### Table of effective hole mass and elastic constant C11 for crystals that contain beryllium

PBEsol calculations in VASP 6.6.1 give the effective hole mass and elastic constant C11 shown below for 10 crystals that contain beryllium.

| crystal | hole mass (mₑ) | C11 (GPa) |
|---|---|---|
| BeCd2Se3 (I-4m2) | 0.2 | 89.71 |
| Be2Cd3Se4S (I-4m2) | 0.3 | 95.46 |
| Li2Be2SbAs (P-6m2) | 0.3 | 163.74 |
| Be5CdTe6 (P31m) | 0.3 | 103.66 |
| BeSe (zinc blende) | 0.4 | 130.94 |
| Zn3BeS4 (P-43m) | 0.5 | 118.09 |
| Be5CdSe6 (P3m1) | 0.5 | 125.22 |
| Be2HgS3 (P3m1) | 0.5 | 118.85 |
| CaBe2N2 (P-3m1) | 0.5 | 325.06 |
| BeO (P4_2/mnm) | 1.2 | 330.52 |

Where the elastic constant C11 is higher, the effective hole mass is usually larger too. This does not hold for Li2Be2SbAs and Zn3BeS4. Although Li2Be2SbAs has the higher elastic constant C11 (163.74 GPa against 118.09 GPa), its effective hole mass of 0.3 mₑ is smaller than the 0.5 mₑ of Zn3BeS4. Likewise, BeSe has a higher elastic constant C11 than Be2HgS3 (130.94 GPa versus 118.85 GPa) but a smaller effective hole mass (0.4 mₑ versus 0.5 mₑ).